I ran MACE-MPA-0 calculations in MACE 0.3.16 for 14 crystals of 5 elements, and the table collects the resulting bulk modulus, shear modulus and volume per atom. Keep in mind that the average atomic mass is simply worked out from the formula and involves no calculation of the crystal.

```
crystal	bulk modulus (GPa)	shear modulus (GPa)	mean atomic mass (u)	volume per atom (Å³)
Ti4W3MoC4N4 (P3m1)	290.5	73	58.94	10.12
NaGaSiGeO6 (C2)	101.3	54	28.94	11.47
AlInSiGeO7 (P1)	152.0	67	32.23	11.49
Lu4ScAl2GaO12 (R3)	179.0	81	53.03	11.67
Zn4Si2GeSnN8 (P1)	166.9	89	38.82	11.74
Al3B3SbP2N3 (P31m)	100.5	55	28.26	12.75
YInSiGeO7 (P1)	126.2	51	37.86	13.41
CaHfTiPbO6 (Pm)	119.6	47	56.96	13.45
MgSc2In2CdO8 (Pm)	117.4	39	41.73	13.77
Ti2MnAl2FePd2 (P-4m2)	134.5	61	59.17	13.84
LiZrTiBiO6 (Cm)	49.7	23	45.10	15.44
YSc3In2P5N (C2/m)	82.5	41	51.86	19.10
AlGaIn3As3N2 (Cm)	71.9	27	69.39	20.61
Zr12AlInCo2Sb2 (P-6)	107.5	47	88.77	20.98
```

The shear modulus and the bulk modulus broadly move together here. A higher shear modulus usually means a higher bulk modulus, though not in every case. An example that does not fit is Al3B3SbP2N3 against CaHfTiPbO6: 55 GPa against 47 GPa in shear modulus, but 100.5 GPa against 119.6 GPa in bulk modulus, so the bulk modulus of Al3B3SbP2N3 is lower. These calculations do not show which of the crystals can be made in practice, and some are known only on paper.